**Density and formation energy: results for crystals that contain scandium**

Here are the calculated density and formation energy of 17 crystals that contain scandium. Method: PET-OMAD-S+D3(BJ), run in UPET. The mean atomic mass is not a calculated result. It follows from the formula.

```
crystal       structure  density (g/cm³)  formation energy (eV/atom)  mean atomic mass (u)
YScIn2N4           R-3m             7.07                      −1.015                  52.4
ScAl2N3              Cm             3.45                      −1.600                  23.5
Y2Sc4InN7          I4mm             5.63                      −1.784                  40.8
Sc2GaN3          I4/mmm             5.36                      −1.536                  33.6
Sc2AlGaInN5          Cm             5.94                      −1.159                  37.1
Sc3GaN4            C2/m             5.16                      −1.715                  32.6
ScAl2BN4          P-42m             3.48                      −1.229                  20.7
ScAl4GaIn2N8         Cm             4.87                      −1.022                  35.3
ScNbP2Br2            Pm             4.62                      −0.914                  59.9
Y2Sc4GaInN8          Pm             5.86                      −1.595                  40.9
Y2Sc4GaN7          I4mm             5.33                      −1.796                  37.5
ScGa2In3N6           Cm             6.24                      −0.521                  51.1
ScGaN2             R-3m             5.89                      −1.241                  35.7
ScAl5N6             R32             3.60                      −1.538                  22.0
ScAlN2             P3m1             3.46                      −1.607                  25.0
Sc3InN4            C2/m             5.66                      −1.636                  38.2
ScAlN2           P4/mmm             4.29                      −1.689                  25.0
```

Where the mean atomic mass is higher, the density is usually higher too. The trend fails for ScNbP2Br2 and ScGaN2. ScNbP2Br2 has the higher mean atomic mass of the two, 59.9 u against 35.7 u. Still, its density is lower, at 4.62 g/cm³ against 5.89 g/cm³.

ScNbP2Br2 has heavier atoms but is less dense than ScGaN2. The reason is that its atoms take up more room: 21.5 Å³ per atom against 10.1 Å³. Density is mean atomic mass over volume per atom. In density, ScAl2N3 sits at the bottom with 3.45 g/cm³. YScIn2N4 sits at the top with 7.07 g/cm³.